Band gaps across a set of crystals that contain zirconium

For 10 crystals that contain zirconium the table gives band gaps. The numbers were calculated with LDA, run in GPAW 26.7.0 with local orbitals. The crystal structures were relaxed beforehand with r2SCAN+D3(BJ), a different method from the one used here. Unlike the other columns, the mean atomic mass is fixed by the formula rather than calculated.

```
crystal     structure  band gap (eV)  mean atomic mass (u)
ZrCl4            P2/c          3.343                    47
ZrTiCl8            P2          2.322                    42
ZrTiP2Cl2          Pm          1.443                    45
Zr2Sn2SeS7       P3m1          0.657                    60
ZrPtSe2S2          Pm          0.376                    85
ZrSn3S8          C2/m          0.271                    59
ZrHfSe3S           Cm          0.252                    90
ZrMoS4          P-6m2          0.000                    53
Zr2TiSe6         C2/m          0.000                    78
ZrHfTe2Se2      P-3m1          0.000                   114
```

The mean band gap is 2.369 eV for the 3 crystals that contain chlorine and 0.222 eV for all the others. Band gap and mean atomic mass roughly move against each other: where the band gap is larger, the mean atomic mass is mostly lower. The trend fails for ZrPtSe2S2 and ZrMoS4. ZrPtSe2S2 leads in band gap, 0.376 eV to 0.000 eV, and yet its mean atomic mass of 85 u is higher than the 53 u of ZrMoS4.

The band gaps here come from LDA, which usually puts them below the measured values.